**Density, net spin moment per atom and mean nearest-neighbour distance of crystals of four elements: Calculated Values**

For 11 crystals of four elements, the density, net spin moment per atom and mean nearest-neighbour distance were calculated with PBE using the unnamed code, and the table gives the results. Unlike the other columns, the mean atomic mass follows directly from the formula.

```
crystal               density (g/cm³)  mean atomic mass (u)  net moment per atom (μB)  mean nearest-neighbour distance (Å)
MnH4Cl2O2 (C2/m)                  2.1                  18.0                       0.6                                 1.39
LiMnAsO4 (Pnma)                   4.0                  28.7                       0.7                                 1.84
AlCoAgO3 (Imm2)                   5.9                  40.3                       0.5                                 1.97
Na4MnTe2Cl2 (I4/mmm)              3.2                  52.6                       0.5                                 2.76
Co2Ni2SiGe (Pm)                   8.2                  56.0                       0.2                                 2.34
MnCoNiCu (P4mm)                   8.6                  59.0                       0.9                                 2.44
Cd2Co3Cu3N2 (P-4m2)               8.7                  62.0                       0.2                                 2.10
ScTaMnCo (P4mm)                   9.5                  84.9                       0.0                                 2.64
CaMnBiAs (I4/mmm)                 6.4                  94.7                       0.0                                 2.87
SrMnBiAs (I4/mmm)                 6.6                 106.6                       0.0                                 2.92
CoNi3Au2Sn2 (Fmmm)               12.1                 108.3                       0.1                                 2.70
```

As the net spin moment per atom increases, the mean atomic mass mostly decreases. MnCoNiCu and AlCoAgO3 run against this tendency: MnCoNiCu has the larger net spin moment per atom (0.9 μB against 0.5 μB), yet its mean atomic mass is higher, 59.0 u against 40.3 u. Split by whether they contain oxygen, the crystals differ in mean net spin moment per atom: 0.6 μB for those 3, 0.2 μB for the others.